The table lists band gaps for 7 crystals of space group Fmm2 that contain arsenic, calculated with PBE in GPAW. Atomic positions and cell parameters were taken from a preceding PBEsol relaxation. Unlike the other quantities, the mean atomic mass requires no calculation of the crystal. It is fixed by the formula.

\begin{tabular}{lrr}
\hline
crystal & mean atomic mass (u) & band gap (eV) \\
\hline
In8Sb7As & 115.4 & 0.00 \\
In8AsN7 & 68.2 & 0.00 \\
Ga2In2As3P & 78.1 & 0.17 \\
In8AsP7 & 75.6 & 0.57 \\
Al2Ga2SbAs3 & 67.5 & 0.67 \\
Mg6SbAs2P & 44.8 & 0.98 \\
AlGaAsP & 50.7 & 1.25 \\
\hline
\end{tabular}

In8AsN7 and Al2Ga2SbAs3 have nearly the same mean atomic mass (68.2 u and 67.5 u) but clearly different band gaps (0.00 eV and 0.67 eV). Mean atomic mass and band gap tend to move in opposite directions in this table. The tendency does not hold for Ga2In2As3P compared with In8AsN7. Although the mean atomic mass of Ga2In2As3P is higher (78.1 u against 68.2 u), its band gap, 0.17 eV, is larger than the 0.00 eV of In8AsN7.